# Crystals of space group R3m that contain oxygen: calculated elastic constant C11, elastic constant C13 and refractive index

The elastic constant C11, elastic constant C13 and refractive index reported here for 9 crystals of space group R3m that contain oxygen are calculated values. I obtained them with PBEsol, as implemented in the unnamed code, and list them in the table.

```
crystal    C11 (GPa)  C13 (GPa)  long-wavelength refractive index
VGa3O7           196        117                              2.05
KNaNb2O6         240         88                              2.33
MgZnO2           212         83                              1.98
CaZnO2           140         70                              2.05
RbKNb2O6         223         56                              2.33
ScAlSb2O6        208         39                              2.26
Rb2IBrO6          46         12                              1.82
KClO3             39         11                              1.57
K2BrClO6          40         11                              1.63
```

The refractive index and the elastic constant C11 broadly go together in this table. A higher refractive index usually comes with a higher elastic constant C11. This does not hold for VGa3O7 and MgZnO2. Although VGa3O7 has the higher refractive index (2.05 against 1.98), its elastic constant C11 (196 GPa) is lower than that of MgZnO2 (212 GPa). The calculated elastic constant C11 is lowest for KClO3, with 39 GPa, and highest for KNaNb2O6, with 240 GPa.